# Calculated values of density of states near the Fermi level and maximum atomic spin moment for point defects in crystals that contain iron

Listed below are 9 point defects in crystals that contain iron. For each, the density of states near the Fermi level and maximum atomic spin moment were obtained by calculation with r2SCAN in VASP 6.6.1. The geometries on which these values rest were obtained by relaxation with PBEsol.

| crystal | crystal structure | defect | DOS within 0.4 eV of the Fermi level (states/eV per atom) | max. spin moment of an atom (μB) |
|---|---|---|---|---|
| ZrFe4P2 | P4_2/mnm | As-doped, cell of 28 atoms | 0.68 | 2.037 |
| FeHO2 | Pnma | 12.5% N | 0.27 | 4.138 |
| Fe3Co2Ni | P4/mmm | Co-on-Ni antisite, cell of 24 atoms | 0.69 | 2.989 |
| Fe11Si5 | Pm-3m | Ni-doped, cell of 32 atoms | 0.62 | 2.819 |
| Fe3Co5Pd2 | P3m1 | 11.1% Cu | 0.91 | 2.975 |
| CrAl2FeCo4 | R-3m | 25% Cd | 0.75 | 2.884 |
| MnAl2FeRh4 | P4/mmm | Al vacancy (site 1 of 2), cell of 31 atoms | 0.48 | 3.746 |
| FeCoNi | P3m1 | 25% Zn | 0.78 | 2.790 |
| FeAg3C6N6 | P-31m | P-doped, cell of 32 atoms | 0.14 | 0.886 |

A relation between the density of states near the Fermi level and the maximum atomic spin moment is not apparent from these data. Of the crystals listed, 4 contain cobalt. Their mean density of states near the Fermi level is 0.78 states/eV per atom, while that of the others is 0.44 states/eV per atom.